A table of mean nearest-neighbour distance, Fermi velocity and electron mean free path at 300 K for crystals of space group R-3m

For 8 crystals of space group R-3m, the mean nearest-neighbour distance, Fermi velocity and electron mean free path at 300 K were computed with PBEsol. The program used was the unnamed code. The table summarises the results.

| crystal | mean nearest-neighbour distance (Å) | mean Fermi velocity (×10⁵ m/s) | electron mean free path at 300 K (nm) |
|---|---|---|---|
| Au | 2.87 | 12.674 | 30.91 |
| Hf2GaC | 2.41 | 6.103 | 11.04 |
| Ru | 2.62 | 5.484 | 6.40 |
| Sc2GeSe | 2.70 | 5.108 | 14.78 |
| Ti2GaC | 2.27 | 4.283 | 10.99 |
| BaSi2 | 2.76 | 3.816 | 3.72 |
| Y | 3.49 | 2.707 | 2.65 |
| Pd | 2.73 | 2.364 | 4.81 |

There is a general tendency for the Fermi velocity to be higher where the electron mean free path at 300 K is longer. The trend does not hold for Sc2GeSe and Hf2GaC. Although the electron mean free path at 300 K of Sc2GeSe is longer (14.78 nm compared with 11.04 nm), its Fermi velocity of 5.108 ×10⁵ m/s is lower than the 6.103 ×10⁵ m/s of Hf2GaC. The Fermi velocity ranges from 2.364 ×10⁵ m/s for Pd to 12.674 ×10⁵ m/s for Au.